# Minimum direct gap, electron affinity and ionisation energy for a set of films that contain selenium

The table below lists the minimum direct gap, electron affinity and ionisation energy of 9 films that contain selenium, as calculated with HSE06 in VASP. Relaxation of the crystal structures had been carried out beforehand with PBE.

```
crystal,crystal structure,film,minimum direct gap (eV),electron affinity (eV),ionisation energy (eV)
Pb5Te2Se3(100),C2/m,6.5 Å,0.997,4.1,4.925
ScSnSe2I(100),I-4m2,9.0 Å,2.079,4.1,6.161
ZnHgSeS(11-20),P3m1,8.3 Å,2.239,4.2,6.469
ZnSe2(110),Pa-3,9.0 Å,1.885,4.0,5.808
InCuSe2(100),Pmn2_1,8.3 Å,1.227,4.4,5.601
Sb2Te2Se(010),Pm,10.5 Å,0.579,4.6,5.135
Li4SeS(11-20),R-3m,4.2 Å,4.189,1.7,5.838
ZnHgTeSe(11-20),R3m,6.6 Å,1.862,3.9,5.810
BiSeI(010),Pnma,4.2 Å,2.813,3.8,6.567
```

A tendency can be seen for the electron affinity to be smaller in those crystals whose minimum direct gap is larger. One departure from this pattern concerns ZnHgSeS(11-20) and ZnHgTeSe(11-20). The minimum direct gap of ZnHgSeS(11-20) is larger (2.239 eV against 1.862 eV), while its electron affinity is larger (4.2 eV against 3.9 eV). Of all entries, the electron affinity is largest for Sb2Te2Se(010) and smallest for Li4SeS(11-20), the values being 4.6 eV and 1.7 eV respectively.